Crystals of three elements, calculated mean nearest-neighbour distance and maximum zone-centre phonon frequency without LO shift

Calculated values (SevenNet-l3i5, SevenNet 0.13.0) of the mean nearest-neighbour distance and maximum zone-centre phonon frequency without LO shift are tabulated for 15 crystals of three elements.

| crystal | structure | mean nearest-neighbour distance (Å) | max. phonon at Γ, no LO shift (cm⁻¹) |
|---|---|---|---|
| VGaC2 | P6_3mc | 1.9228 | 811.9 |
| FeCo2Ni | P4/mmm | 2.4034 | 347.6 |
| Mg4MnS5 | P3m1 | 2.4459 | 383.4 |
| RbAgSe | half-Heusler | 3.1407 | 134.5 |
| Si4GeSn | Imm2 | 2.4398 | 431.5 |
| Si2CO6 | C222 | 1.4862 | 1220.0 |
| Ta2VN3 | R32 | 2.1903 | 472.1 |
| TiRuO3 | Cc | 1.9706 | 606.7 |
| YGaO3 | R-3c | 2.0402 | 679.6 |
| Zr3HfO8 | C222 | 2.0841 | 774.1 |
| Mn6GeSn | P4/mmm | 2.6199 | 269.4 |
| Ga2Cd3Pt3 | Pmm2 | 2.6287 | 277.8 |
| Mn3Ni3Sn2 | Amm2 | 2.5059 | 296.3 |
| AgS3N | R3c | 1.8690 | 708.9 |
| SrSnF4 | R-3m | 2.5195 | 281.2 |

The maximum zone-centre phonon frequency without LO shift of Si2CO6, 1220.0 cm⁻¹, is the highest maximum zone-centre phonon frequency without LO shift in the table. At the other end stands RbAgSe with 134.5 cm⁻¹. As a rule, the mean nearest-neighbour distance falls as the maximum zone-centre phonon frequency without LO shift rises in this table.

Against the tendency, the mean nearest-neighbour distance of Zr3HfO8 is larger than that of TiRuO3 (2.0841 Å against 1.9706 Å), although Zr3HfO8 has the higher maximum zone-centre phonon frequency without LO shift (774.1 cm⁻¹ against 606.7 cm⁻¹). A mean maximum zone-centre phonon frequency without LO shift of 820.1 cm⁻¹ is found for the 4 crystals that contain oxygen, against 401.3 cm⁻¹ for the rest.